### Electron affinity, ionisation energy and band gap for films that contain gallium: calculated values

For 8 films that contain gallium, the electron affinity, ionisation energy and band gap were calculated with PBEsol, using Quantum ESPRESSO 7.5, and are collected in the following table.

| crystal | crystal structure | film | electron affinity (eV) | ionisation energy (eV) | band gap (eV) |
|---|---|---|---|---|---|
| GaB2As3(110) | Cmc2_1 | 16.1 Å | 4.008 | 4.72 | 0.717 |
| Al4GaSb2P3(11-20) | R3m | 8.1 Å | 4.320 | 5.13 | 0.813 |
| Sr3GaN3(0001) | P6_3/m | 5.4 Å | 2.552 | 3.39 | 0.834 |
| GaInAs2(100) | – | 12 Å, As at the surface | 4.108 | 5.00 | 0.889 |
| Al2Ga2InP5(100) | I-4m2 | 7.8 Å | 4.307 | 5.36 | 1.050 |
| AlGaPN(010) | Cm | 5.2 Å | 3.999 | 5.23 | 1.234 |
| AgGaS2(110) | I-42d | 10.0 Å | 4.297 | 5.97 | 1.669 |
| Y2Al3Ga5N10(11-20) | – | 8 Å, Y at the surface | 1.997 | 3.74 | 1.747 |

- Of all crystals listed, AgGaS2(110) has the highest ionisation energy, at 5.97 eV, and Sr3GaN3(0001) the lowest, at 3.39 eV.
- The electron affinity and the ionisation energy broadly rise together: the crystals with a larger electron affinity mostly have a higher ionisation energy.
- Against this tendency, Al4GaSb2P3(11-20) has a larger electron affinity than AgGaS2(110) (4.320 eV against 4.297 eV) and still a lower ionisation energy (5.13 eV against 5.97 eV).
- Another case of this kind is given by GaInAs2(100) and AlGaPN(010). The electron affinity of GaInAs2(100) is larger, at 4.108 eV against 3.999 eV, but the ionisation energy of GaInAs2(100) is lower, with 5.00 eV compared with 5.23 eV for AlGaPN(010).
- The 3 crystals that contain nitrogen have a mean ionisation energy of 4.12 eV, and the others one of 5.24 eV.